Crystals of space group Fm-3m: minimum direct gaps

Calculated minimum direct gaps are tabulated for 13 crystals of space group Fm-3m. Calculations were done with HSE06 in VASP 6.6.1. The crystal structures had been relaxed with a different method, r2SCAN, before these calculations. The mean atomic mass column is fixed by composition and is not a result of the calculations.

```
crystal    mean atomic mass (u)  minimum direct gap (eV)
Cs3BiBr6                  108.7                    4.256
Cs2TeCl6                   67.3                    3.696
Tl2SnI6                   143.2                    0.589
Sr2ZrSnO6                  48.1                    5.859
K2AuSbCl6                  61.0                    2.272
Rb2PtCl6                   64.3                    3.258
Cs3SbBr6                  100.0                    3.596
K2NaRhF6                   31.8                    4.532
Ba2ZrTiO6                  51.0                    3.820
Cs2HfI6                   134.0                    3.131
Sr2LaNbO6                  50.3                    4.557
TiSnPb2O6                  67.7                    3.757
LaCl3                      61.3                    4.214
```

At 5.859 eV, the minimum direct gap of Sr2ZrSnO6 is the largest in the table. The smallest is that of Tl2SnI6, at 0.589 eV. Where the mean atomic mass is higher, the minimum direct gap is usually smaller.

The trend is not followed by Cs3BiBr6 and K2AuSbCl6. The mean atomic mass of Cs3BiBr6 is higher (108.7 u, against 61.0 u for K2AuSbCl6), while the minimum direct gap of Cs3BiBr6, at 4.256 eV, is larger than the 2.272 eV of K2AuSbCl6. The 4 crystals that contain oxygen have a mean minimum direct gap of 4.498 eV, the others a mean of 3.283 eV.